**Table of formation energy, volume per atom, density and net spin moment per atom for crystals of space group Cmm2**

The table lists 9 crystals of space group Cmm2. For each, it gives the formation energy, volume per atom, density and net spin moment per atom. The values were calculated with PBEsol in VASP.

```
crystal      formation energy (eV/atom)  volume per atom (Å³)  density (g/cm³)  net moment per atom (μB)
Ti2TaVS8                          -1.06                  18.7             4.33                     0.095
Ti2TaVO8                          -2.91                  10.6             5.94                     0.166
Ti2TaVSe8                         -0.79                  21.7             6.12                     0.120
Hf2NbVO8                          -3.08                  11.6             7.50                     0.167
MnFe7B4                           -0.38                   8.6             7.88                     0.981
MnFe2CoB2                         -0.37                   8.5             8.04                     0.789
Mn3Fe5                             0.05                  10.7             8.60                     1.602
MgCo3Ni3Sn6                       -0.20                  15.8             8.83                     0.077
MnFe2PtB2                         -0.20                   9.7            10.94                     0.856
```

The formation energy was highest for Mn3Fe5 (0.05 eV/atom) and lowest for Hf2NbVO8 (-3.08 eV/atom). A higher formation energy generally went with a higher density. This was a tendency, not a strict rule. The tendency failed for Ti2TaVS8 and Hf2NbVO8. Ti2TaVS8 had a higher formation energy (-1.06 eV/atom against -3.08 eV/atom). But its density of 4.33 g/cm³ was lower than the 7.50 g/cm³ of Hf2NbVO8. Among the crystals that contain vanadium, 4 in all, the formation energy averaged -1.96 eV/atom. The remaining crystals averaged -0.22 eV/atom.